I have now computed minimum direct gap and volume per atom for 17 crystals of space group I4/mmm with LDA, running VASP, and the results are collected in the following table. The mean atomic mass in the table is not a calculated result. It follows directly from the formula of each crystal.

| crystal | minimum direct gap (eV) | mean atomic mass (u) | volume per atom (Å³) |
|---|---|---|---|
| Ba2HfO4 | 3.5 | 73.9 | 16.09 |
| Sr2ZrO4 | 3.2 | 47.2 | 14.89 |
| MgZn2O3 | 3.0 | 33.8 | 9.30 |
| KNa2BN2 | 2.5 | 20.7 | 14.34 |
| Sr2LiLaTi4O12 | 1.9 | 35.2 | 11.35 |
| Ba2PbO4 | 1.8 | 78.0 | 17.39 |
| Ta2O5 | 1.5 | 63.1 | 18.62 |
| TiPb2O4 | 1.3 | 75.2 | 13.47 |
| KCu2BN2 | 1.1 | 34.2 | 11.18 |
| Ag4WO4 | 1.0 | 75.5 | 13.27 |
| Li2P2C | 0.8 | 17.6 | 22.73 |
| InO | 0.7 | 65.4 | 17.62 |
| Li2As2C | 0.7 | 35.1 | 25.38 |
| YSc2InN4 | 0.5 | 43.7 | 12.11 |
| Sc2GaN3 | 0.3 | 33.6 | 10.44 |
| Cu4WO4 | 0.3 | 55.8 | 10.29 |
| Sc3Ga2N5 | 0.2 | 34.4 | 10.34 |

I see no clear relation between volume per atom and minimum direct gap in this table. Ba2HfO4 comes out with the largest minimum direct gap in the table, 3.5 eV, while the smallest minimum direct gap, 0.2 eV, belongs to Sc3Ga2N5. For the 3 entries that contain scandium, I get a mean minimum direct gap of 0.3 eV. The other crystals give a mean of 1.7 eV.